### Ionisation energy and minimum direct gap in a set of films that contain nitrogen

For 9 films that contain nitrogen the calculated ionisation energy and minimum direct gap are given below. The calculations used PBE+D3 and were run in SIESTA. Before these calculations, all structures were relaxed with PBE.

```
crystal         crystal structure    film  ionisation energy (eV)  minimum direct gap (eV)
Si3N4(0001)                P6_3/m   5.9 Å                     6.0                      2.2
GaAlN2(010)                    Cm   7.9 Å                     5.6                      2.1
AlN(11-20)               wurtzite   7.8 Å                     5.6                      2.8
GaN(10-10)               wurtzite   8.4 Å                     5.5                      1.7
Al2InN3(11-20)               P3m1   6.5 Å                     5.3                      1.3
ZnGeN2(100)                Pna2_1  11.0 Å                     5.3                      1.1
AlCuNCl(11-20)               P3m1   9.7 Å                     5.0                      1.6
Mg2SiSnN4(100)                I-4   4.7 Å                     4.3                      0.9
NaGeN(11-20)               P6_3mc   4.7 Å                     3.1                      1.3
```

The highest ionisation energy in the table belongs to Si3N4(0001) (6.0 eV), the lowest to NaGeN(11-20) (3.1 eV). Crystals with a larger minimum direct gap tend to have a higher ionisation energy as well, though not in every case. For AlCuNCl(11-20) and Al2InN3(11-20) the order is different: AlCuNCl(11-20) has the larger minimum direct gap (1.6 eV versus 1.3 eV), while its ionisation energy (5.0 eV) is lower than that of Al2InN3(11-20) (5.3 eV).